**Net spin moments per atom of crystals of three elements**

The table below lists the net spin moments per atom of 10 crystals of three elements, calculated with PBEsol in FLEUR MaX-R8.1. No calculation was needed for the mean atomic mass, which is given by the formula.

```
crystal  structure  net moment per atom (μB)  mean atomic mass (u)
Cr2CuS4     spinel                     0.718                 42.25
Gd2SO2       P-3m1                     2.800                 75.71
CsCrCl3   P6_3/mmc                     0.800                 58.25
Fe2HgS4     spinel                     0.285                 62.93
MnFeCo        Cmme                     1.714                 56.57
CrFe2B3       Amm2                     0.567                 32.69
ErYCu2     Heusler                     0.627                 95.81
FeBiI       Pmn2_1                     0.547                130.58
CeAlSn      I4_1md                     0.336                 95.27
Fe2SO         C2/m                     0.000                 39.94
```

Gd2SO2 has the largest net spin moment per atom in the table, 2.800 μB, and Fe2SO the smallest, 0.000 μB. In this table, the net spin moment per atom and the mean atomic mass show no clear relation.